For 9 films with (110) faces we calculated the density of states near the Fermi level and work function with vdW-DF-cx, using VASP. The results are collected in the table below. Keep in mind that the geometries come from an earlier relaxation with r2SCAN.

```
crystal,crystal structure,film,DOS within 0.2 eV of the Fermi level (states/eV per atom),work function (eV)
Hf2TiC3(110),I4/mmm,11.3 Å,0.2,4.314
ZrTi2CN2(110),I4mm,8.7 Å,0.3,3.042
InAs(110),rock salt,4.0 Å,0.4,4.752
AlPt(110),CsCl type,8.6 Å,0.4,4.860
AlRu2W(110),Heusler,10.7 Å,0.6,4.927
ZnRu2Ge(110),P4/mmm,8.4 Å,1.2,4.848
HfAl(110),Cmcm,6.2 Å,1.2,3.562
PtRu(110),P4/mmm,5.7 Å,1.4,5.324
NiRu(110),P4/mmm,5.4 Å,1.6,4.992
```

Of the crystals listed, NiRu(110) has the highest density of states near the Fermi level (1.6 states/eV per atom) and Hf2TiC3(110) has the lowest density of states near the Fermi level (0.2 states/eV per atom). In most rows, a higher density of states near the Fermi level is paired with a larger work function. Treat this as a tendency, not a rule. A counterexample: HfAl(110) (density of states near the Fermi level 1.2 states/eV per atom, work function 3.562 eV) and AlPt(110) (density of states near the Fermi level 0.4 states/eV per atom, work function 4.860 eV). The density of states near the Fermi level of HfAl(110) is higher, yet its work function is smaller. Averaged over the 4 crystals that contain ruthenium, the density of states near the Fermi level is 1.2 states/eV per atom, compared with 0.5 states/eV per atom for the remaining crystals.